## Computed data for crystals of space group I4/mmm: effective electron mass, maximum zone-centre phonon frequency without LO shift and effective hole mass

The table lists the calculated effective electron mass, maximum zone-centre phonon frequency without LO shift and effective hole mass of 8 crystals of space group I4/mmm, obtained with PBEsol in VASP.

| crystal | electron mass (mₑ) | max. phonon at Γ, no LO shift (cm⁻¹) | hole mass (mₑ) |
|---|---|---|---|
| Ag5BrCl4 | 0.2 | 194 | 0.5 |
| Mg3Sn2O5 | 0.3 | 602 | 0.9 |
| Ca3SeO2 | 0.3 | 414 | 0.4 |
| Cs2RbI3 | 0.3 | 70 | 1.2 |
| Tl2CdCl4 | 0.4 | 265 | 0.7 |
| CaC2 | 0.4 | 1862 | 2.4 |
| Li3SbO4 | 0.6 | 702 | 1.2 |
| Ca2SiO4 | 0.6 | 743 | 1.1 |

The crystals with a larger effective electron mass mostly also have a higher maximum zone-centre phonon frequency without LO shift. Compared with Mg3Sn2O5, Tl2CdCl4 has the larger effective electron mass (0.4 mₑ against 0.3 mₑ), yet its maximum zone-centre phonon frequency without LO shift is lower, at 265 cm⁻¹ against 602 cm⁻¹. For the 3 crystals that contain calcium, the mean maximum zone-centre phonon frequency without LO shift is 1006 cm⁻¹, compared with 367 cm⁻¹ for the rest. Among these crystals, CaC2 has the highest maximum zone-centre phonon frequency without LO shift, at 1862 cm⁻¹, and Cs2RbI3 the lowest maximum zone-centre phonon frequency without LO shift, at 70 cm⁻¹.